### Computed mean nearest-neighbour distance and surface energy of films that contain tin

Each row is one of 9 films that contain tin, and the columns give the mean nearest-neighbour distance and surface energy. The numbers are calculated, using PBE as implemented in Quantum ESPRESSO 7.5.

| crystal | crystal structure | film | mean nearest-neighbour distance (Å) | surface energy (J/m²) |
|---|---|---|---|---|
| Mg2SiSnN4(100) | I-4 | 11.8 Å | 1.88 | 2.760 |
| TiSnO4(100) | Cmmm | 10.0 Å | 1.95 | 1.027 |
| SnS(110) | Pnma | 9.5 Å | 2.56 | 0.355 |
| Cu3Sn(0001) | P6_3/mmc | 10.8 Å | 2.64 | 0.920 |
| CuAgAu2Sn2(100) | Immm | 6.0 Å | 2.73 | 0.658 |
| GeSn4Te4Se(11-20) | R3m | 6.6 Å | 2.80 | 0.302 |
| LiSn(110) | P2/m | 5.4 Å | 2.91 | 0.415 |
| Li2SnPb(110) | Heusler | 7.4 Å | 3.00 | 0.475 |
| SnTe(001) | rock salt | 9.6 Å | 3.10 | 0.197 |

In general, a larger mean nearest-neighbour distance comes with a lower surface energy in this table, with some exceptions. Not every pair fits. For CuAgAu2Sn2(100) the mean nearest-neighbour distance is 2.73 Å and for SnS(110) it is 2.56 Å, so CuAgAu2Sn2(100) is ahead there. Its surface energy, however, is higher: 0.658 J/m² for CuAgAu2Sn2(100), 0.355 J/m² for SnS(110). The surface energy spans from 0.197 J/m² for SnTe(001) up to 2.760 J/m² for Mg2SiSnN4(100).